### Calculated defect formation energy and maximum shift of a host atom of oxygen interstitials

Calculations with PBEsol in Quantum ESPRESSO 7.5 provided the defect formation energy and maximum shift of a host atom of 12 oxygen interstitials, which are listed in the table below.

```
crystal   crystal structure                                                                     defect  defect formation energy (eV)  max. shift of a host atom (Å)
ZnF2               P4_2/mnm                                           O interstitial, cell of 25 atoms                           2.8                          1.434
VO2                P4_2/mnm                                           O interstitial, cell of 25 atoms                           2.4                          0.680
TiN               rock salt                                           O interstitial, cell of 33 atoms                           2.4                          0.287
SiO2               P4_12_12                                           O interstitial, cell of 25 atoms                           1.8                          0.855
NiO                    R-3m                                           O interstitial, cell of 29 atoms                           1.6                          0.713
TiPd3            Cu3Au type                                           O interstitial, cell of 33 atoms                          -0.7                          0.243
TaSi4C5                P3m1                                           O interstitial, cell of 41 atoms                          -1.5                          0.234
YPtBi                   R3m  O interstitial, −1.5% biaxial strain in the (111) plane, cell of 25 atoms                          -1.6                          0.478
Si2GeSn3               P3m1                                           O interstitial, cell of 25 atoms                          -2.3                          0.518
Ti3Al8Mo               Imm2                                           O interstitial, cell of 25 atoms                          -2.5                          0.163
Zr3CN                   R-3                                           O interstitial, cell of 31 atoms                          -5.9                          0.078
Ti                   P6/mmm                                           O interstitial, cell of 37 atoms                          -5.9                          0.121
```

With 1.434 Å, the maximum shift of a host atom of the O interstitial in ZnF2 is the largest in the table. That of the O interstitial in Zr3CN, 0.078 Å, is the smallest. For most pairs of crystals, the one with the higher defect formation energy also has the larger maximum shift of a host atom. One counterexample is the O interstitial in TiPd3, whose defect formation energy of -0.7 eV is higher than that of the O interstitial in Si2GeSn3 (-2.3 eV). Its maximum shift of a host atom of 0.243 Å is nevertheless smaller than the 0.518 Å found for the O interstitial in Si2GeSn3. Averaged over the 4 crystals that contain titanium, the maximum shift of a host atom is 0.203 Å. For the remaining crystals the mean is 0.624 Å.

Defect energies here refer to neutral defects and to atoms exchanged with the pure elements.